## A table of crystals that contain sulfur with their mean nearest-neighbour distance, minimum optical phonon frequency and minimum direct gap

This table holds calculated mean nearest-neighbour distance, minimum optical phonon frequency and minimum direct gap for 6 crystals that contain sulfur. The method was GAM, run in VASP.

| crystal | structure | mean nearest-neighbour distance (Å) | min. optical phonon at Γ (cm⁻¹) | minimum direct gap (eV) |
|---|---|---|---|---|
| SrCa2S3 | P-3m1 | 2.9132 | 95 | 3.342 |
| Mg6Se5S | C2/m | 2.7042 | 72 | 1.952 |
| Sc2S3 | C2/m | 2.5169 | 69 | 1.567 |
| LiIn2AgS4 | I-4 | 2.5159 | 54 | 1.684 |
| In2CuAgS4 | I-4 | 2.4669 | 51 | 0.477 |
| AlCuS2 | P6_3/mmc | 2.2285 | 28 | 2.028 |

SrCa2S3 has the highest minimum optical phonon frequency in the table, at 95 cm⁻¹. AlCuS2 has the lowest minimum optical phonon frequency, at 28 cm⁻¹. The order by minimum optical phonon frequency and the order by mean nearest-neighbour distance are identical here.